### Mean nearest-neighbour distance and work function of films with (0001) faces, calculated values

The table below lists the mean nearest-neighbour distance and work function of 6 films with (0001) faces. I calculated all values with PBEsol in VASP.

| crystal | crystal structure | film | mean nearest-neighbour distance (Å) | work function (eV) |
|---|---|---|---|---|
| Al3Cu2(0001) | P-3m1 | 15.0 Å | 2.4760 | 4.288 |
| Ag(0001) | R-3m | 14.0 Å | 2.8521 | 4.545 |
| Ni3S2(0001) | R32 | 11.7 Å | 2.1959 | 5.342 |
| Li(0001) | R-3m | 22.3 Å | 3.0094 | 3.303 |
| FeCo2(0001) | – | 12 Å, Co at the surface | 2.4528 | 5.156 |
| Ag3Au(0001) | P6_3/mmc | 11.8 Å | 2.8600 | 4.722 |

The mean nearest-neighbour distance is largest for Li(0001), with 3.0094 Å, and smallest for Ni3S2(0001), with 2.1959 Å. Crystals with a larger work function mostly have a smaller mean nearest-neighbour distance. One counterexample is Ag3Au(0001) compared with Al3Cu2(0001). Its work function is larger (4.722 eV versus 4.288 eV), while its mean nearest-neighbour distance is larger (2.8600 Å versus 2.4760 Å).